The table lists the elastic constant C12 and product of resistivity and mean free path of 8 crystals of space group P4/mmm, calculated with PBE in GPAW.

| crystal | C12 (GPa) | resistivity × mean free path (×10⁻¹⁶ Ω m²) |
|---|---|---|
| TaNbC2 | 230.7 | 7.3 |
| TiAl | 64.8 | 9.0 |
| TiNbC2 | 179.2 | 9.6 |
| ZnNi | 86.3 | 10.0 |
| ZrVC2 | 151.6 | 10.5 |
| ZnPt | 98.1 | 10.8 |
| ZnPd | 90.5 | 11.4 |
| ZrTiC2 | 136.1 | 27.1 |

- The product of resistivity and mean free path ranges from 7.3 ×10⁻¹⁶ Ω m² for TaNbC2 to 27.1 ×10⁻¹⁶ Ω m² for ZrTiC2.
- There is no evident relation between product of resistivity and mean free path and elastic constant C12 in these data.
- Series with one element replaced down its group: ZnNi 10.0 ×10⁻¹⁶ Ω m², ZnPd 11.4 ×10⁻¹⁶ Ω m², ZnPt 10.8 ×10⁻¹⁶ Ω m². The product of resistivity and mean free path does not change monotonically.